# Films that contain molybdenum, calculated surface energy, density of states near the Fermi level and work function

The following table gives surface energy, density of states near the Fermi level and work function for 11 films that contain molybdenum. These are calculated values, obtained with Quantum ESPRESSO at the PBEsol level.

```
crystal,crystal structure,film,surface energy (J/m²),DOS within 0.2 eV of the Fermi level (states/eV per atom),work function (eV)
NbMo(100),Cmmm,6.4 Å,3.481,1.89,3.84
VCo2MoSi2(100),Pmn2_1,7.1 Å,3.320,1.04,4.77
RhMo(11-20),WC type,6.9 Å,3.131,1.23,4.32
NiPtMo(100),Imm2,6.7 Å,2.917,1.11,4.81
Ni3Mo2P(10-10),P6_3/mmc,4.1 Å,2.856,1.23,4.62
HfMoSi(001),Pnma,8.1 Å,2.672,0.61,4.37
WMoSi4(010),Cmmm,3.9 Å,2.642,1.12,4.49
TiMoN(100),Imma,4.1 Å,2.215,0.99,3.58
MoAs(11-20),P6_3/mmc,6.6 Å,1.838,0.81,4.75
MoO2(001),P4_2/mnm,6.3 Å,1.064,0.32,4.63
Mo2As2O(0001),R-3m,6.3 Å,0.898,1.01,4.82
```

The surface energy ranges from 0.898 J/m² for Mo2As2O(0001) to 3.481 J/m² for NbMo(100). On the whole, crystals with a higher surface energy also have a higher density of states near the Fermi level. This does not hold for every pair. VCo2MoSi2(100) has the higher surface energy (3.320 J/m² against 2.856 J/m² for Ni3Mo2P(10-10)), yet its density of states near the Fermi level is lower: 1.04 states/eV per atom against 1.23 states/eV per atom.